### Point defects in crystals that contain oxygen: maximum gap near the Fermi level, distance to the site's neighbours and change in volume per atom

The table below lists 8 point defects in crystals that contain oxygen. For each crystal it gives the maximum gap near the Fermi level, distance to the site's neighbours and change in volume per atom. All values were calculated with HSE06 in VASP 6.6.1.

| crystal | crystal structure | defect | max. gap near the Fermi level (eV) | mean distance to neighbours (Å) | change in volume (%) |
|---|---|---|---|---|---|
| Li3NbO4 | I-43m | S-doped, cell of 32 atoms | 4.6 | 2.4010 | 6.0 |
| SiO2 | rutile | 12.5% H | 4.0 | 1.9227 | 3.5 |
| Zr3GeO8 | I-42m | S-doped, cell of 24 atoms | 3.9 | 2.4919 | 7.5 |
| Sr2TiO4 | I4/mmm | 12.5% Se | 3.2 | 3.0253 | 29.7 |
| ZnO | zinc blende | 25% H | 3.2 | 2.0032 | 1.1 |
| GeO2 | rutile | 25% Pb | 2.5 | 2.0914 | 12.1 |
| SnO2 | P4_2/mnm | Si-doped, cell of 24 atoms | 1.7 | 2.2162 | 6.3 |
| Bi2SeO2 | I4/mmm | 25% Ga | 1.5 | 1.9001 | -0.3 |

- Let us start with the change in volume per atom. Sr2TiO4 with 12.5% Se has the largest change in volume per atom in the table, at 29.7 %. Bi2SeO2 with 25% Ga has the smallest, at -0.3 %.
- The change in volume per atom and the distance to the site's neighbours tend to move together. Where the change in volume per atom is larger, the distance to the site's neighbours is usually larger too. A few crystals may not follow this.
- Be careful with this trend. For GeO2 with 25% Pb, the change in volume per atom is 12.1 % and the distance to the site's neighbours is 2.0914 Å. For S-doped Li3NbO4, the change in volume per atom is 6.0 % and the distance to the site's neighbours is 2.4010 Å. Here the larger change in volume per atom comes with a distance to the site's neighbours that is smaller.